For 12 crystals of three elements, the table gives the effective electron mass and minimum direct gap obtained from WC calculations in SIESTA. Relaxation of the crystal structures had been done beforehand with PBEsol. Unlike the other columns, the mean atomic mass comes from the formula rather than from the calculations.

| crystal | structure | electron mass (mₑ) | mean atomic mass (u) | minimum direct gap (eV) |
|---|---|---|---|---|
| Si2N2O | Cmc2_1 | 0.508 | 20.04 | 5.09 |
| Si3GeO8 | C2/m | 0.464 | 23.74 | 3.69 |
| Ti2N2O | Cmc2_1 | 0.907 | 27.95 | 2.15 |
| AlGaO3 | R3m | 0.324 | 28.94 | 2.64 |
| BaTiO3 | Amm2 | 0.667 | 46.64 | 2.38 |
| LaNbO4 | P-4m2 | 0.641 | 49.30 | 2.00 |
| HfGeO4 | Pc | 0.552 | 52.52 | 3.57 |
| InCuO2 | R-3m | 0.462 | 52.59 | 0.67 |
| GaInN2 | R-3m | 0.283 | 53.14 | 0.55 |
| BaZrO3 | cubic perovskite | 0.471 | 55.31 | 3.31 |
| AlBiO3 | R3m | 1.323 | 56.79 | 1.14 |
| BaSnO3 | cubic perovskite | 0.135 | 60.81 | 1.03 |

The largest minimum direct gap in the table belongs to Si2N2O (5.09 eV), the smallest to GaInN2 (0.55 eV). The mean atomic mass and the minimum direct gap tend to move in opposite directions: crystals with a higher mean atomic mass mostly show a smaller minimum direct gap.

An exception is HfGeO4 against Ti2N2O: HfGeO4 has the higher mean atomic mass of the two (52.52 u against 27.95 u), yet its minimum direct gap of 3.57 eV is larger than that of Ti2N2O (2.15 eV). Another exception is BaZrO3 compared with LaNbO4. Although the mean atomic mass of BaZrO3 is higher (55.31 u versus 49.30 u), its minimum direct gap (3.31 eV) is larger than that of LaNbO4 (2.00 eV). Nearly equal in mean atomic mass, at 52.52 u and 52.59 u, HfGeO4 and InCuO2 still differ clearly in minimum direct gap, at 3.57 eV and 0.67 eV.